The table below covers 16 crystals that contain oxygen. The density and volume per atom in it were calculated with MACE-MPA-0, using MACE. Unlike the other values, the mean atomic mass doesn't come from a calculation. The formula fixes it.

| crystal | density (g/cm³) | volume per atom (Å³) | mean atomic mass (u) |
|---|---|---|---|
| SrZr2PbO6 (Amm2) | 6.319 | 15.064 | 57.33 |
| La2AlBiO6 (P-6m2) | 6.313 | 16.039 | 60.98 |
| SiGeS2O2 (C2) | 2.825 | 19.287 | 32.81 |
| Hf2TiVO8 (C222) | 6.246 | 12.933 | 48.65 |
| CdSnO3 (Cm) | 7.048 | 13.152 | 55.82 |
| LuGaO3 (R3c) | 8.393 | 11.581 | 58.54 |
| Li2Mn3CuO8 (R-3m) | 4.208 | 10.434 | 26.45 |
| BaSrScNbO6 (P4/nmm) | 5.361 | 14.210 | 45.88 |
| HfTiO4 (F-43m) | 2.900 | 27.711 | 48.39 |
| SiGe3O8 (C2) | 3.249 | 15.928 | 31.16 |
| LaY3O6 (Pm) | 5.704 | 14.602 | 50.16 |
| SrMnOsO4 (I4mm) | 7.177 | 13.115 | 56.68 |
| Ba2SrZr3O9 (P4/mmm) | 5.679 | 15.205 | 52.00 |
| La2LuScO6 (Pm) | 5.957 | 16.551 | 59.37 |
| La2VZnO6 (P4/mmm) | 6.647 | 12.244 | 49.01 |
| Ba2TiSnO6 (Amm2) | 6.336 | 14.080 | 53.72 |

For density, the two ends are LuGaO3 at 8.393 g/cm³ and SiGeS2O2 at 2.825 g/cm³. If you sort by density, you'll see that the mean atomic mass mostly goes up along with it, so a higher density tends to come with a higher mean atomic mass. Not every crystal fits, though. La2VZnO6 has a density of 6.647 g/cm³ against 5.957 g/cm³ for La2LuScO6, but its mean atomic mass, at 49.01 u, is lower than the 59.37 u of La2LuScO6. For La2LuScO6, the atoms are heavier than for La2VZnO6, yet the density is lower. Since density is mean atomic mass over volume per atom, the larger volume per atom of La2LuScO6 (16.551 Å³ compared with 12.244 Å³) accounts for this.